## Results for crystals that contain tellurium: volume per atom, minimum optical phonon frequency, density and maximum zone-centre phonon frequency without LO shift

We look at 7 crystals that contain tellurium in this table. The volume per atom, minimum optical phonon frequency, density and maximum zone-centre phonon frequency without LO shift were calculated with MACE-MPA-0, using MACE.

```
crystal    structure  volume per atom (Å³)  min. optical phonon at Γ (cm⁻¹)  density (g/cm³)  max. phonon at Γ, no LO shift (cm⁻¹)
BeCdTeSe        P3m1                 26.19                             52.9             5.20                                   480
Na2Li2TeO        R3m                 19.98                           -133.1             2.82                                   457
FeTe2           Pnnm                 20.59                             91.1             8.36                                   253
MgZnHgTe3       P3m1                 33.77                             25.1             5.52                                   246
Zn2TeS        P4/mmm                 20.39                           -122.8             5.91                                   181
RhTe       NiAs type                 20.61                             56.4             9.29                                   156
Pb3Te2Se       P-3m1                 33.65                             31.9             7.86                                   154
```

Compare the density with the maximum zone-centre phonon frequency without LO shift. On the whole, a higher density comes with a lower maximum zone-centre phonon frequency without LO shift. Take FeTe2 and Zn2TeS. The density of FeTe2 is higher, 8.36 g/cm³ against 5.91 g/cm³. But its maximum zone-centre phonon frequency without LO shift is higher, 253 cm⁻¹ against 181 cm⁻¹. The highest maximum zone-centre phonon frequency without LO shift belongs to BeCdTeSe (480 cm⁻¹). The lowest maximum zone-centre phonon frequency without LO shift belongs to Pb3Te2Se (154 cm⁻¹). In the phonon table, watch for negative numbers. Each one stands for an imaginary frequency. If any appear, the structure is not stable in this form.